## Effective hole mass, effective electron mass and band gap for crystals of space group Cm

The table below lists the effective hole mass, effective electron mass and band gap of 9 crystals of space group Cm, calculated at the r2SCAN level with VASP 6.6.1. Unlike the other columns, the mean atomic mass is fixed by the formula and not calculated.

| crystal | hole mass (mₑ) | electron mass (mₑ) | mean atomic mass (u) | band gap (eV) |
|---|---|---|---|---|
| AlIn6As7 | 0.069 | 0.028 | 88.60 | 0.37 |
| Si7GeSn2 | 0.174 | 0.284 | 50.66 | 0.47 |
| YAl4Ga3N8 | 3.138 | 0.263 | 32.38 | 2.79 |
| ZrHfSi2O8 | 3.147 | 2.042 | 37.82 | 4.98 |
| Cd6HgTe6Se | 0.174 | 0.072 | 122.83 | 0.78 |
| YAl4InN6 | 1.333 | 0.311 | 32.97 | 2.82 |
| Cd5HgS6 | 0.301 | 0.129 | 79.58 | 1.19 |
| Y7AlN8 | 0.489 | 0.520 | 47.59 | 1.55 |
| Cs4Te5Se | 2.182 | 0.435 | 124.86 | 0.74 |

At the top of the range for effective electron mass is ZrHfSi2O8, with 2.042 mₑ. At the bottom is AlIn6As7, with 0.028 mₑ. A larger effective hole mass tends to go with a larger effective electron mass, although not in every case.

YAl4Ga3N8 and Y7AlN8 are an exception: the effective hole mass of YAl4Ga3N8 is larger (3.138 mₑ against 0.489 mₑ), but its effective electron mass of 0.263 mₑ is smaller than that of Y7AlN8 (0.520 mₑ). The effective hole mass hardly differs between YAl4Ga3N8 and ZrHfSi2O8 (3.138 mₑ, 3.147 mₑ), whereas the effective electron mass does (0.263 mₑ, 2.042 mₑ).